### The Young's modulus and lattice parameter a of crystals of the Cu3Au type that contain zinc

Using VASP at the PBEsol level, we have calculated the Young's modulus and lattice parameter a of 9 crystals of the Cu3Au type that contain zinc, and the table below sets them side by side.

```
crystal  Young's modulus (GPa)  a (Å)
Zn3Sn                     23.8  4.115
NaZn3                     47.7  4.078
ZnAu3                     63.2  4.021
HfZn3                    128.9  3.974
NbZn3                    204.4  3.878
TaZn3                    207.4  3.870
Zn3W                     223.8  3.809
VZn3                     189.9  3.765
MnZn3                    151.4  3.736
```

The Young's modulus is highest for Zn3W, where it reaches 223.8 GPa, and lowest for Zn3Sn, where it comes to 23.8 GPa. The table suggests that the lattice parameter a generally runs against the Young's modulus: crystals whose Young's modulus is higher mostly have a lattice parameter a that is smaller. Looking closely, TaZn3 and MnZn3 do not fit the pattern. The Young's modulus is 207.4 GPa for TaZn3 and 151.4 GPa for MnZn3, while the lattice parameter a is 3.870 Å for TaZn3 and 3.736 Å for MnZn3, so the lattice parameter a of TaZn3 is larger. Consider VZn3 189.9 GPa, NbZn3 204.4 GPa, TaZn3 207.4 GPa. Here one element moves down its group of the periodic table, and the Young's modulus grows steadily from one member to the next.